# Maximum atomic spin moment and gap between filled and empty levels for oxygen vacancies

The table gives maximum atomic spin moment and gap between filled and empty levels for 7 oxygen vacancies, calculated with PBEsol in VASP.

| crystal | crystal structure | defect | max. spin moment of an atom (μB) | gap between filled and empty levels (eV) |
|---|---|---|---|---|
| NaV3O8 | P2_1/m | O vacancy (site 1 of 8), cell of 47 atoms | 0.398 | 0.0 |
| TiNiO3 | R-3 | O vacancy, cell of 39 atoms | 1.452 | 0.0 |
| ScFeO3 | R32 | O vacancy (next to 2 Fe), cell of 39 atoms | 3.676 | 0.1 |
| ZnNi3O4 | R-3m | O vacancy (next to 4 Ni and 2 Zn), cell of 31 atoms | 1.283 | 0.5 |
| MnAlInO4 | Imma | O vacancy (next to 2 Al, 1 In and 1 Mn), cell of 27 atoms | 4.383 | 1.1 |
| WMoO6 | P4/nmm | O vacancy (next to 1 Mo), cell of 31 atoms | 0.033 | 0.0 |
| Li2MnSiO4 | I-42m | O vacancy (site 2 of 2), cell of 31 atoms | 4.345 | 1.4 |

On the whole, the maximum atomic spin moment is larger where the gap between filled and empty levels is larger. The O vacancy in ZnNi3O4 and the O vacancy in TiNiO3 are an exception. The gap between filled and empty levels of the O vacancy in ZnNi3O4, 0.5 eV, exceeds that of the O vacancy in TiNiO3, 0.0 eV, yet the maximum atomic spin moment of the O vacancy in ZnNi3O4 is smaller: 1.283 μB against 1.452 μB.